For 17 crystals of two elements, the formation energy and mean nearest-neighbour distance were calculated with PBE+D3 using Quantum ESPRESSO 7.5. The results are collected in the following table.

```json
[
  {"crystal": "AlIn", "structure": "WC type", "formation energy (eV/atom)": 0.21, "mean nearest-neighbour distance (Å)": 3.1253},
  {"crystal": "ZnAl", "structure": "WC type", "formation energy (eV/atom)": 0.03, "mean nearest-neighbour distance (Å)": 2.7790},
  {"crystal": "HgTe", "structure": "wurtzite", "formation energy (eV/atom)": -0.07, "mean nearest-neighbour distance (Å)": 2.8418},
  {"crystal": "Sb2Te3", "structure": "R-3m", "formation energy (eV/atom)": -0.13, "mean nearest-neighbour distance (Å)": 3.0530},
  {"crystal": "LiAl", "structure": "WC type", "formation energy (eV/atom)": -0.19, "mean nearest-neighbour distance (Å)": 2.7845},
  {"crystal": "Bi2Te3", "structure": "R-3m", "formation energy (eV/atom)": -0.24, "mean nearest-neighbour distance (Å)": 3.1195},
  {"crystal": "BaIn2", "structure": "P4/nmm", "formation energy (eV/atom)": -0.50, "mean nearest-neighbour distance (Å)": 3.2761},
  {"crystal": "GeO2", "structure": "fluorite", "formation energy (eV/atom)": -1.00, "mean nearest-neighbour distance (Å)": 2.0833},
  {"crystal": "AlN", "structure": "rock salt", "formation energy (eV/atom)": -1.33, "mean nearest-neighbour distance (Å)": 2.0271},
  {"crystal": "Li2Se", "structure": "antifluorite", "formation energy (eV/atom)": -1.33, "mean nearest-neighbour distance (Å)": 2.5473},
  {"crystal": "GeO2", "structure": "I4_1/amd", "formation energy (eV/atom)": -1.61, "mean nearest-neighbour distance (Å)": 1.8848},
  {"crystal": "GeO2", "structure": "P3_121", "formation energy (eV/atom)": -1.64, "mean nearest-neighbour distance (Å)": 1.7640},
  {"crystal": "GeO2", "structure": "rutile", "formation energy (eV/atom)": -1.68, "mean nearest-neighbour distance (Å)": 1.8951},
  {"crystal": "MgCl2", "structure": "R-3m", "formation energy (eV/atom)": -1.98, "mean nearest-neighbour distance (Å)": 2.5149},
  {"crystal": "SiO2", "structure": "P4_12_12", "formation energy (eV/atom)": -2.80, "mean nearest-neighbour distance (Å)": 1.6239},
  {"crystal": "SiO2", "structure": "P3_221", "formation energy (eV/atom)": -2.81, "mean nearest-neighbour distance (Å)": 1.6227},
  {"crystal": "La2O3", "structure": "P-3m1", "formation energy (eV/atom)": -3.44, "mean nearest-neighbour distance (Å)": 2.4287}
]
```

The largest mean nearest-neighbour distance in the table belongs to BaIn2, at 3.2761 Å. The smallest belongs to SiO2 (P3_221), at 1.6227 Å. In most cases, a crystal with a higher formation energy also has a larger mean nearest-neighbour distance. The tendency does not hold for ZnAl and BaIn2. Although the formation energy of ZnAl is higher (0.03 eV/atom, compared with -0.50 eV/atom), its mean nearest-neighbour distance of 2.7790 Å is smaller than the 3.2761 Å of BaIn2.